For 8 crystals of the NiAs type, the lattice parameter a and shear modulus were calculated with PET-OMat-S, using UPET. The results are given in the table below.

```
crystal  a (Å)  shear modulus (GPa)
MoC       2.92                  220
MoP       3.22                  130
CoGe      3.53                   53
CoBi      4.04                   45
IrPb      4.20                   40
NiGe      3.64                   28
PtSb      4.20                   24
GaSb      3.96                    8
```

The lattice parameter a broadly runs against the shear modulus: where the shear modulus is higher, the lattice parameter a is mostly smaller. The tendency does not hold for every pair. For IrPb, the shear modulus is higher than for GaSb (40 GPa and 8 GPa), but the lattice parameter a is larger (4.20 Å and 3.96 Å). The tendency is also not followed by CoBi relative to NiGe. At 45 GPa, the shear modulus of CoBi is higher than that of NiGe (28 GPa), whereas the lattice parameter a of CoBi, at 4.04 Å, is larger than that of NiGe, at 3.64 Å.